# Calculated densities of states at the Fermi level of crystals that contain nickel

The densities of states at the Fermi level of 13 crystals that contain nickel were computed with FLEUR, using PBEsol, and are shown in the following table. The crystal structures had been relaxed with PBE before these calculations. Unlike the other columns, the mean atomic mass is taken from the formula, not from the calculations.

<table>
<tr><th>crystal</th><th>structure</th><th>mean atomic mass (u)</th><th>DOS at the Fermi level (states/eV per atom)</th></tr>
<tr><td>Ni6Sn2B</td><td>P-62m</td><td>66.71</td><td>0.514</td></tr>
<tr><td>NiTe</td><td>NiAs type</td><td>93.15</td><td>0.574</td></tr>
<tr><td>MgInNi2</td><td>Heusler</td><td>64.13</td><td>0.598</td></tr>
<tr><td>NiSi2</td><td>fluorite</td><td>38.29</td><td>0.305</td></tr>
<tr><td>NiPtGe2</td><td>Pmn2_1</td><td>99.76</td><td>0.324</td></tr>
<tr><td>NiPtSi2</td><td>Pmc2_1</td><td>77.49</td><td>0.240</td></tr>
<tr><td>FeCoNi2</td><td>P4/mmm</td><td>58.04</td><td>0.854</td></tr>
<tr><td>Ni6Sn2P</td><td>P-62m</td><td>68.95</td><td>0.264</td></tr>
<tr><td>FeCoNi</td><td>I4mm</td><td>57.82</td><td>1.254</td></tr>
<tr><td>ZnNiSn2</td><td>P-3m1</td><td>90.37</td><td>0.416</td></tr>
<tr><td>NiIrSi2</td><td>Pmn2_1</td><td>76.77</td><td>0.166</td></tr>
<tr><td>NbNiMo2</td><td>Heusler</td><td>85.87</td><td>1.715</td></tr>
<tr><td>NiSi2</td><td>I4/mmm</td><td>38.29</td><td>0.565</td></tr>
</table>

We see no clear connection between the density of states at the Fermi level and the mean atomic mass of these crystals. The density of states at the Fermi level hardly differs between NiTe (0.574 states/eV per atom) and NiSi2 (I4/mmm) (0.565 states/eV per atom), while the mean atomic mass does: 93.15 u for NiTe, 38.29 u for NiSi2 (I4/mmm). No crystal in the table exceeds the density of states at the Fermi level of NbNiMo2, which is 1.715 states/eV per atom, and none falls below that of NiIrSi2, which is 0.166 states/eV per atom.